Calculated band gap, mean nearest-neighbour distance and formation energy for crystals of three elements

For each of 8 crystals of three elements, the table gives the band gap, mean nearest-neighbour distance and formation energy as calculated with r2SCAN+rVV10+SOC in the unnamed code.

<table>
<tr><th>crystal</th><th>band gap (eV)</th><th>mean nearest-neighbour distance (Å)</th><th>formation energy (eV/atom)</th></tr>
<tr><td>AgAu2Sn (P-6m2)</td><td>0.00</td><td>2.756</td><td>0.018</td></tr>
<tr><td>Pt3Te4Se2 (R3)</td><td>0.00</td><td>2.622</td><td>-0.392</td></tr>
<tr><td>Cd2TeSe (R3m)</td><td>0.37</td><td>2.687</td><td>-0.593</td></tr>
<tr><td>PdPtSi2 (Pmn2_1)</td><td>0.00</td><td>2.418</td><td>-0.601</td></tr>
<tr><td>CaZrF6 (Fm-3m)</td><td>7.68</td><td>2.041</td><td>-4.116</td></tr>
<tr><td>CaSnF6 (Fm-3m)</td><td>6.64</td><td>1.999</td><td>-3.332</td></tr>
<tr><td>Zn3Te2Se (I-4m2)</td><td>1.35</td><td>2.551</td><td>-0.602</td></tr>
<tr><td>InAg2Au (P4/mmm)</td><td>0.00</td><td>2.878</td><td>-0.119</td></tr>
</table>

The band gap and the formation energy tend to move in opposite directions in this set. Cd2TeSe does not follow this: its band gap is larger than that of PdPtSi2 (0.37 eV against 0.00 eV), yet its formation energy is higher (-0.593 eV/atom against -0.601 eV/atom).